The table below collects the lattice parameters a for 9 crystals of the CdI2 type, computed with SevenNet-l3i5 in SevenNet 0.13.0. Unlike the other columns, the mean atomic mass follows from the formula alone.

```
crystal	mean atomic mass (u)	a (Å)
Cu2Pt	107	2.71
Ir2Ru	162	2.73
BaSi2	64	4.07
MgAl2	26	3.01
Co2Ir	103	2.62
Ta2N	125	3.11
PtBi2	204	4.10
AuPt2	196	2.83
V2C	38	2.90
```

Nothing in the table has a lattice parameter a above that of PtBi2, 4.10 Å, or below that of Co2Ir, 2.62 Å. As for lattice parameter a and mean atomic mass, I can't see a clear link between them in these numbers. A pair worth pointing out is BaSi2 and PtBi2, whose lattice parameter a is nearly equal at 4.07 Å and 4.10 Å while their mean atomic mass clearly isn't, at 64 u and 204 u.